## Calculated volume per atom and band gap of crystals that contain phosphorus

Below, 7 crystals that contain phosphorus are listed together with their volume per atom and band gap, which were obtained from r2SCAN calculations in the unnamed code. Unlike the other columns, the mean atomic mass follows directly from the formula.

```
crystal          volume per atom (Å³)  band gap (eV)  mean atomic mass (u)
InP (WC type)                    21.6           0.00                  72.9
In3SbP2 (I-4m2)                  28.7           0.30                  88.0
Al2AsP (P-6m2)                   17.0           0.00                  40.0
Al2AsP (P-3m1)                   17.0           0.00                  40.0
MoP (WC type)                    14.4           0.00                  63.5
YPO4 (I4_1/amd)                  12.0           6.59                  30.6
RhP2 (P2_1/c)                    14.9           0.00                  55.0
```

A tendency is seen for the mean atomic mass to rise with the volume per atom: a larger volume per atom mostly goes with a higher mean atomic mass. Against the trend, a larger volume per atom is found for Al2AsP (P-6m2) than for MoP (17.0 Å³ and 14.4 Å³), whereas the mean atomic mass of Al2AsP (P-6m2) is lower: 40.0 u, compared with 63.5 u. The volume per atom ranges from 12.0 Å³ for YPO4 to 28.7 Å³ for In3SbP2.